## Calculated band gap, density and volume per atom for crystals of 5 elements

I calculated the band gap, density and volume per atom of 15 crystals of 5 elements with PBEsol in Quantum ESPRESSO, and the results are in the table below.

| crystal | structure | band gap (eV) | density (g/cm³) | volume per atom (Å³) |
|---|---|---|---|---|
| Ga2In4SbAs2P3 | Cm | 0.0 | 5.17 | 25.78 |
| LaScAlBiO6 | Pm | 1.9 | 6.53 | 13.11 |
| Zr2Hf2Nb2C3N3 | Pm | 0.0 | 9.60 | 11.58 |
| YSc4AlGaN7 | Cm | 0.3 | 4.97 | 11.05 |
| ZrHf2TiNb2N6 | C2 | 0.0 | 9.77 | 10.85 |
| Li4SiPCN3 | Amm2 | 1.4 | 1.44 | 16.20 |
| Sc2AlGa3P5N | P31m | 0.2 | 3.42 | 20.02 |
| Ta2NbVC2N2 | P3m1 | 0.0 | 11.11 | 10.42 |
| ScAlGaInN4 | Pm | 1.8 | 5.07 | 12.80 |
| ZnCdCu4Pb2Te8 | Amm2 | 0.0 | 6.55 | 29.59 |
| Zn2Co2Ru2SiGe | P-4m2 | 0.0 | 9.54 | 12.00 |
| Li3AlGaInO6 | Cm | 3.4 | 4.88 | 9.30 |
| NaLiMoSnO6 | R3 | 2.3 | 5.06 | 11.17 |
| Ti2NbVCr2N6 | P-3m1 | 0.0 | 6.51 | 9.10 |
| Ga3InSb2AsP | Cm | 0.0 | 5.35 | 26.11 |

Looking down the columns, the crystals with the larger band gap usually have the lower density. This does not hold for LaScAlBiO6 and Sc2AlGa3P5N. Although LaScAlBiO6 has a larger band gap, 1.9 eV against 0.2 eV, its density of 6.53 g/cm³ is higher than the 3.42 g/cm³ of Sc2AlGa3P5N.

One limitation is that calculations of this kind can't tell whether all these crystals can be made. Some of them have only been described on paper.